### A comparison of densities of states near the Fermi level across crystals of four elements

For 12 crystals of four elements, we collect here the densities of states near the Fermi level as obtained from PBEsol calculations carried out in FLEUR MaX-R8.1. The mean atomic mass is not a result of the calculations but follows directly from the chemical formula.

```
crystal,mean atomic mass (u),DOS within 0.2 eV of the Fermi level (states/eV per atom)
Zr2NbCN2 (I4mm),52.6,0.302
Zr2HfCN2 (P3m1),66.8,0.290
Zr2TiNbN4 (Cmmm),47.4,0.410
TiTa2VC4 (C2/m),63.6,0.409
Ni3Pt3Si2Ge (I-4m2),98.9,0.315
NbSi2Ge2C (P3m1),51.1,0.394
HfPtRuSi2 (I-4m2),106.2,0.357
Ni3IrSi3Ge (Pm),65.6,0.275
ZnCdAsCl (P-6m2),72.0,0.240
LiReBiSb (I4/mmm),131.0,0.727
ZnPbTeSe (R3m),119.8,0.104
MgHg3Te3Se (P4/mmm),136.0,0.450
```

The highest density of states near the Fermi level in the table belongs to LiReBiSb (0.727 states/eV per atom), and the lowest to ZnPbTeSe (0.104 states/eV per atom). Within this table, the mean atomic mass and the density of states near the Fermi level show no clear relation to each other.